The density of states near the Fermi level and net spin moment per atom given here for 12 films that contain nickel are calculated values (AM05, SIESTA 5.4.2). The structures used in these calculations had previously been relaxed with PBEsol.

| crystal | crystal structure | film | DOS within 0.2 eV of the Fermi level (states/eV per atom) | net moment per atom (μB) |
|---|---|---|---|---|
| Fe4Ni(100) | C2/m | 5.7 Å | 1.09 | 2.331 |
| Fe5Ni(010) | Cmmm | 7.8 Å | 1.07 | 2.178 |
| Fe3CoNiPd(010) | Amm2 | 3.6 Å | 1.11 | 1.926 |
| Fe3Ni2(100) | C2/m | 5.7 Å | 1.12 | 1.895 |
| FeNi(110) | P4/mmm | 3.5 Å | 1.00 | 1.791 |
| CoNi(10-10) | R-3m | 3.5 Å | 1.46 | 1.252 |
| MnInNi2(110) | Heusler | 4.2 Å | 0.70 | 1.118 |
| MnNiTe2(11-20) | R-3m | 5.7 Å | 0.54 | 0.891 |
| MnCo2Ni2Pt2W(110) | – | 8 Å, W at the surface | 1.23 | 0.752 |
| NiPt(11-20) | WC type | 9.4 Å | 1.66 | 0.526 |
| FeNiAs2(11-20) | – | 7 Å, Fe at the surface | 0.77 | 0.344 |
| NiCu(10-10) | R-3m | 3.6 Å | 1.39 | 0.253 |

Among the listed crystals, the net spin moment per atom is largest for Fe4Ni(100) (2.331 μB) and smallest for NiCu(10-10) (0.253 μB). Within this table, the density of states near the Fermi level cannot be inferred from the net spin moment per atom. The two show no clear trend. The mean net spin moment per atom is 1.744 μB over the 6 entries that contain iron and 0.799 μB over all other entries.